## Computed Debye temperature and mean nearest-neighbour distance for a set of crystals that contain sulfur

The table lists the Debye temperature and mean nearest-neighbour distance of 15 crystals that contain sulfur, calculated with HSE06 in VASP.

```
crystal            elastic Debye temperature (K)  mean nearest-neighbour distance (Å)
ZrSiS4 (I4_1/amd)                         442.24                                 2.20
MgS (zinc blende)                         378.48                                 2.45
Ga4Si2SeS (I-4)                           360.45                                 2.41
ZnS (wurtzite)                            354.97                                 2.35
Al2GaAg3S6 (P31m)                         321.52                                 2.41
ScInS2 (R-3m)                             310.75                                 2.74
Mg4TeS3 (Cm)                              298.01                                 2.49
AlGa2Ag3S6 (P31m)                         291.01                                 2.42
Mg2TeS (Cm)                               249.16                                 2.55
AgGaS2 (P3m1)                             238.03                                 2.45
ScCdPS (R3m)                              232.85                                 2.50
CdS (wurtzite)                            226.86                                 2.55
CdS (zinc blende)                         224.39                                 2.55
Cd4TeSeS2 (I-4)                           196.84                                 2.61
Cd2TeS (I-42d)                            189.43                                 2.63
```

When the crystals were compared pairwise, the one with the larger mean nearest-neighbour distance usually had the lower Debye temperature. For ScInS2 and ScCdPS, the relation was reversed: ScInS2 had the larger mean nearest-neighbour distance (2.74 Å, compared with 2.50 Å), yet its Debye temperature (310.75 K) was higher than that of ScCdPS (232.85 K). The Debye temperature was highest for ZrSiS4 (442.24 K) and lowest for Cd2TeS (189.43 K).